# Crystals of four elements: calculated volume per atom and density

Calculations with LAK in VASP 6.6.1 provide the volume per atom and density of the 16 crystals of four elements compiled below.

```
crystal             volume per atom (Å³)  density (g/cm³)
Hf2Ta2NbC5 (Imm2)                   11.9           12.181
AlAgPt2Mo12 (P2/m)                  16.1           10.787
ZrHf4PC4 (R3m)                      13.8           10.617
TiTaV2Ge2 (P4mm)                    15.6            8.450
Ba2WMoO6 (Fm-3m)                    14.0            7.696
La2AlRuO6 (Fm-3m)                   12.0            6.961
AlInCdO4 (R3m)                      12.6            5.988
MgHgTeSe (R3m)                      32.7            5.484
ZrTi2Ni2Si3 (Pm)                    15.0            5.388
GaInSbAs (R3m)                      30.4            5.211
Sr2LaNbO6 (P4/mmm)                  16.6            5.017
ZnCdSeS (Pmm2)                      25.1            4.786
Zn3CdSe2S2 (P3m1)                   23.6            4.670
AlGaIn4P6 (Cm)                      24.6            4.166
KTeCN (Pbcm)                        26.0            3.073
KSeCN (Pbcm)                        22.3            2.684
```

Among the entries, the highest density belongs to Hf2Ta2NbC5, at 12.181 g/cm³, and the lowest to KSeCN, at 2.684 g/cm³. For the majority of entries, a larger volume per atom is accompanied by a lower density.

The tendency does not hold for MgHgTeSe relative to KSeCN: with 32.7 Å³ against 22.3 Å³, MgHgTeSe has the larger volume per atom, but its density of 5.484 g/cm³ is higher than that of KSeCN, 2.684 g/cm³. That MgHgTeSe is denser than KSeCN despite its larger volume per atom is explained by the heavier atoms of MgHgTeSe: the mean atomic mass is 107.87 u, compared with 36.02 u. A similar departure occurs for AlAgPt2Mo12 and AlInCdO4. Although AlAgPt2Mo12 has the larger volume per atom (16.1 Å³, compared with 12.6 Å³ for AlInCdO4), the density of AlAgPt2Mo12 is higher, at 10.787 g/cm³ against 5.988 g/cm³. Although AlAgPt2Mo12 has the larger volume per atom, it is the denser of the two, because its atoms are heavier on average, 104.78 u against 45.46 u for AlInCdO4. As density is the mean atomic mass divided by the volume per atom, this accounts fully for the difference. Separating the 4 crystals that contain selenium from the others gives mean density values of 4.406 g/cm³ and 7.128 g/cm³, respectively.